**Computed mean nearest-neighbour distance and surface energy for a set of films with (001) faces that contain oxygen**

For 9 films with (001) faces that contain oxygen, the mean nearest-neighbour distance and surface energy were calculated with PBEsol using GPAW, and the results are collected in the following table.

| crystal | crystal structure | film | mean nearest-neighbour distance (Å) | surface energy (J/m²) |
|---|---|---|---|---|
| TeO2(001) | P4_32_12 | 9.3 Å | 1.8807 | 0.61 |
| CdO(001) | rock salt | 11.8 Å | 2.3371 | 0.70 |
| LaTaO4(001) | P2_1/c | 11.5 Å | 1.9895 | 0.95 |
| TiWO4(001) | P2_1/c | 7.4 Å | 1.8879 | 1.37 |
| Y2HfO5(001) | Cmcm | 5.4 Å | 2.0651 | 1.44 |
| TaAlO4(001) | P2/c | 9.8 Å | 1.8699 | 1.65 |
| MgZn2O3(001) | Immm | 4.5 Å | 2.0784 | 1.89 |
| SiO2(001) | P4_12_12 | 5.3 Å | 1.5822 | 2.03 |
| IrO2(001) | rutile | 6.3 Å | 1.8983 | 2.58 |

The mean nearest-neighbour distance ranges from 1.5822 Å for SiO2(001) to 2.3371 Å for CdO(001). Within this set, the surface energy of a crystal gives little indication of its mean nearest-neighbour distance.